Here are 8 crystals that contain sodium with their band gap and shear modulus, all calculated with PBE in SIESTA.

```
crystal      structure  band gap (eV)  shear modulus (GPa)
NaHgP           P4/nmm            0.0                 14.6
NaLuO2        I4_1/amd            3.8                 56.5
NaF          rock salt            6.0                 28.6
Na4SeSO8          F222            3.0                 22.0
Na6ZnCd2          C2/m            0.0                  6.4
NaGaCd2          F-43m            0.0                  9.4
NaLiSe    half-Heusler            2.5                 12.2
KNa          CsCl type            0.0                  2.8
```

As a rule, though not a strict one, a crystal with a higher shear modulus also has a larger band gap. Compare NaHgP with NaLiSe. The shear modulus is 14.6 GPa for NaHgP and 12.2 GPa for NaLiSe. The band gap is 0.0 eV and 2.5 eV. So NaHgP has the higher shear modulus and yet the smaller band gap.